The table lists formation energy and density of states near the Fermi level for 6 crystals that contain beryllium, calculated with PBE in GPAW 26.7.0.

| crystal | formation energy (eV/atom) | DOS within 0.2 eV of the Fermi level (states/eV per atom) |
|---|---|---|
| ScBe5 (P6/mmm) | -0.201 | 0.26 |
| BeGeAsP (R3m) | -0.158 | 0.08 |
| BePt2Si (Heusler) | -0.448 | 0.45 |
| Zn2Be (Amm2) | 0.160 | 0.20 |
| ZrBe5 (P6/mmm) | -0.249 | 0.25 |
| ZnBe4Cu (F-43m) | -0.071 | 0.15 |

On the whole, formation energy runs against density of states near the Fermi level: the higher the density of states near the Fermi level, the lower the formation energy, with exceptions. Zn2Be and BeGeAsP go against this: Zn2Be has the higher density of states near the Fermi level (0.20 states/eV per atom against 0.08 states/eV per atom) but the higher formation energy (0.160 eV/atom against -0.158 eV/atom). The density of states near the Fermi level of BePt2Si, 0.45 states/eV per atom, is the highest in the table. That of BeGeAsP, 0.08 states/eV per atom, is the lowest.